The following table holds the gap between filled and empty levels and defect formation energy of 8 point defects in crystals that contain bromine. All values come from calculations with LDA in VASP 6.6.1.

| crystal | crystal structure | defect | gap between filled and empty levels (eV) | defect formation energy (eV) |
|---|---|---|---|---|
| Na2BrCl | R-3m | Cl-on-Br antisite, cell of 28 atoms | 4.2 | −0.33 |
| RbKIBr | R3m | Br-on-I antisite, cell of 28 atoms | 3.7 | −0.42 |
| MgSn2Br6 | P-31m | Mg-on-Sn antisite, cell of 27 atoms | 1.8 | −2.21 |
| TiBrCl | P4/nmm | Cl vacancy, cell of 23 atoms | 0.3 | 3.50 |
| CsPbBr3 | I4/mcm | Br vacancy (6-fold site), cell of 29 atoms | 0.0 | 3.36 |
| Sr4SiIBr3 | P-43m | Br vacancy, cell of 35 atoms | 0.0 | 3.54 |
| CsPb2Br5 | I4/mcm | Br vacancy (4-fold site), cell of 31 atoms | 0.0 | 3.48 |
| Li6BrCl5 | P2/m | Li vacancy (site 4 of 4), cell of 23 atoms | 0.0 | 4.64 |

In most cases a larger gap between filled and empty levels comes with a lower defect formation energy. A case that does not fit is the comparison of the Cl-on-Br antisite in Na2BrCl (gap between filled and empty levels 4.2 eV, defect formation energy −0.33 eV) with the Mg-on-Sn antisite in MgSn2Br6 (gap between filled and empty levels 1.8 eV, defect formation energy −2.21 eV), where the larger gap between filled and empty levels is accompanied by a higher defect formation energy.

The defects are neutral, and their energies refer to atoms exchanged with the pure elements.